## Table of mean nearest-neighbour distance and density for crystals of space group Cc

The table lists the mean nearest-neighbour distance and density of 9 crystals of space group Cc, calculated with PET-OMAD-S in UPET. The column of mean atomic mass derives from composition alone.

\begin{tabular}{lrrr}
\hline
crystal & mean atomic mass (u) & mean nearest-neighbour distance (Å) & density (g/cm³) \\
\hline
MgZn3Se4 & 67.0 & 2.452 & 4.779 \\
Ge2SiN4 & 32.8 & 1.783 & 5.079 \\
Zr2N2O & 45.3 & 2.061 & 5.966 \\
Ga3AlN4 & 36.5 & 1.918 & 5.438 \\
YScAlN3 & 33.8 & 1.985 & 4.156 \\
Hf2N2O & 80.2 & 2.045 & 10.847 \\
SnSiO4 & 35.1 & 1.677 & 3.395 \\
AlAgTeSe & 85.4 & 2.513 & 5.269 \\
Ti2N2O & 27.9 & 1.885 & 4.537 \\
\hline
\end{tabular}

- No crystal in the table exceeds the mean nearest-neighbour distance of AlAgTeSe, which is 2.513 Å. None falls below that of SnSiO4, which is 1.677 Å.
- Crystals with a higher mean atomic mass tend to have a larger mean nearest-neighbour distance as well.
- The trend does not hold for SnSiO4 against Ti2N2O. Although SnSiO4 has a higher mean atomic mass, 35.1 u compared with 27.9 u, its mean nearest-neighbour distance of 1.677 Å is smaller than the 1.885 Å of Ti2N2O.
- In the series Ti2N2O 1.885 Å, Zr2N2O 2.061 Å, Hf2N2O 2.045 Å, only one element changes, moving down its group, but the mean nearest-neighbour distance neither rises nor falls throughout.